**Notes on minimum direct gaps in crystals that contain aluminium**

Calculated minimum direct gaps for 8 crystals that contain aluminium (r2SCAN+rVV10, VASP 6.6.1). All crystal structures had first been relaxed with HSE06. Unlike the other columns, the mean atomic mass follows from the formula alone.

| crystal | structure | mean atomic mass (u) | minimum direct gap (eV) |
|---|---|---|---|
| Sc3Al4GaN8 | Cm | 26.5 | 3.728 |
| Al2AsP | Pmn2_1 | 40.0 | 1.965 |
| AlGaTeS2 | Pmm2 | 57.7 | 2.745 |
| LaAlAu2O4 | C2/m | 78.0 | 1.878 |
| CaAl2Te4 | P-42m | 86.3 | 1.819 |
| ZnAl2Te4 | P-42m | 90.0 | 1.990 |
| Al2CdTe4 | P-42m | 96.7 | 1.938 |
| Al2HgTe4 | P-42m | 109.3 | 1.156 |

The minimum direct gap broadly runs against the mean atomic mass: a higher mean atomic mass usually comes with a smaller minimum direct gap. ZnAl2Te4 goes against this: its mean atomic mass is higher than that of LaAlAu2O4 (90.0 u against 78.0 u), yet its minimum direct gap of 1.990 eV is larger than the 1.878 eV of LaAlAu2O4.